# Band gap and density of crystals of space group P4/mbm

Here you find 6 crystals of space group P4/mbm, each with its band gap and density. These numbers come from PBEsol calculations run in GPAW.

| crystal | band gap (eV) | density (g/cm³) |
|---|---|---|
| Li2Ge5 | 0.000 | 5.434 |
| Y2Pd2Pb | 0.000 | 9.126 |
| Mn2Ga5 | 0.000 | 7.582 |
| Na3SiH7 | 2.189 | 1.548 |
| Rb3SiH7 | 2.576 | 2.897 |
| K3SiH7 | 2.901 | 1.709 |

The band gap and the density tend to move in opposite directions: where the band gap is larger, the density is usually lower. This does not hold for Rb3SiH7 and Na3SiH7. The band gap of Rb3SiH7 is larger (2.576 eV against 2.189 eV), but its density of 2.897 g/cm³ is higher than the 1.548 g/cm³ of Na3SiH7. Among the entries, 3 crystals contain silicon. Their band gap averages 2.555 eV, and that of the other crystals 0.000 eV. Stepping down the group in Na3SiH7 2.189 eV, K3SiH7 2.901 eV, Rb3SiH7 2.576 eV, the band gap goes up at some steps and down at others.